This page lists the maximum atomic spin moment and gap between filled and empty levels of 10 point defects in crystals that contain oxygen. I calculated all values with vdW-DF-cx in SIESTA. Before these calculations, the structures had been relaxed with HSE06.

| crystal | crystal structure | defect | max. spin moment of an atom (μB) | gap between filled and empty levels (eV) |
|---|---|---|---|---|
| LuVO4 | I4_1/amd | 12.5% P | 0.669 | 0.3 |
| Si3Bi2O9 | P6_3/m | Ti-doped, cell of 28 atoms | 0.887 | 0.5 |
| Ti3Pb2O8 | C2/m | Sb-doped, cell of 26 atoms | 0.509 | 0.1 |
| TiO2 | I4_1/amd | Y-doped, cell of 54 atoms | 0.176 | 0.1 |
| YGaO3 | Pnma | P-doped, cell of 40 atoms | 0.530 | 0.7 |
| CaV2O5 | Pmmn | S-doped, cell of 32 atoms | 1.045 | 0.1 |
| HfO2 | P4_2/nmc | 25% V | 0.912 | 0.0 |
| Li2O | Pnma | P-doped, cell of 48 atoms | 0.516 | 0.4 |
| ZrO2 | P4_2/nmc | Au-doped, cell of 48 atoms | 0.347 | 0.4 |
| GeO2 | P4_12_12 | P-doped, cell of 24 atoms | 0.774 | 1.1 |

Maximum atomic spin moment ranges from 0.176 μB for Y-doped TiO2 up to 1.045 μB for S-doped CaV2O5. I see no clear relation between gap between filled and empty levels and maximum atomic spin moment in this table.